The formation energy and minimum direct gap of 12 crystals of two elements were calculated with PBE, using VASP 6.6.1, and are given in the table.

<table>
<tr><th>crystal</th><th>formation energy (eV/atom)</th><th>minimum direct gap (eV)</th></tr>
<tr><td>Si2Ge3 (R3m)</td><td>0.02</td><td>0.4</td></tr>
<tr><td>TlI (CsCl type)</td><td>-0.72</td><td>2.1</td></tr>
<tr><td>PbS (P6_3mc)</td><td>-0.49</td><td>1.1</td></tr>
<tr><td>SiSn (C2/c)</td><td>0.11</td><td>0.4</td></tr>
<tr><td>Si5Ge (P31m)</td><td>0.02</td><td>0.8</td></tr>
<tr><td>SiC3 (R3m)</td><td>0.42</td><td>3.1</td></tr>
<tr><td>CuCl (wurtzite)</td><td>-0.41</td><td>0.6</td></tr>
<tr><td>SiO2 (I-4)</td><td>-2.81</td><td>5.6</td></tr>
<tr><td>BiF3 (P6_3/mmc)</td><td>-2.38</td><td>5.1</td></tr>
<tr><td>Rb2S3 (Cmc2_1)</td><td>-0.80</td><td>1.4</td></tr>
<tr><td>Na2S (P6_3/mmc)</td><td>-0.97</td><td>1.7</td></tr>
<tr><td>AlN (wurtzite)</td><td>-1.41</td><td>4.0</td></tr>
</table>

Minimum direct gap tends to be smaller where formation energy is higher. SiC3 and PbS go against this: SiC3 has the higher formation energy (0.42 eV/atom against -0.49 eV/atom) but the larger minimum direct gap (3.1 eV against 1.1 eV). SiC3 has the highest formation energy at 0.42 eV/atom. SiO2 has the lowest formation energy at -2.81 eV/atom.